This table holds calculated Poisson's ratio, elastic constant C33, maximum zone-centre phonon frequency without LO shift and transverse speed of sound for 9 crystals of space group P4mm. The calculations were done in SevenNet at the SevenNet-0 level.

```
crystal,Poisson's ratio,C33 (GPa),"max. phonon at Γ, no LO shift (cm⁻¹)",transverse speed of sound (km/s)
HfVW2N2,0.3587,507,738.0,2.56
TaAlCoIr,0.4307,342,308.6,1.75
Co3Ni3Ru2,0.3751,289,248.6,2.49
TiTaCo9Mo,0.3703,237,229.4,2.42
TaCuW2,0.4358,233,173.7,1.35
Al5Ni3CuIr,0.4173,187,345.2,1.94
Co2CuPd,0.3413,154,240.6,2.32
Ba2TiPbO6,0.2415,129,663.7,2.99
MnAlInCu,0.4048,102,299.2,1.58
```

As a rule, the Poisson's ratio is lower where the transverse speed of sound is higher, though the rule is not strict. One exception is Co3Ni3Ru2. Its transverse speed of sound is higher than that of Co2CuPd (2.49 km/s against 2.32 km/s), and still its Poisson's ratio, at 0.3751, is higher than that of Co2CuPd, at 0.3413. The mean transverse speed of sound is 1.80 km/s for the 4 crystals that contain copper and 2.44 km/s for all others.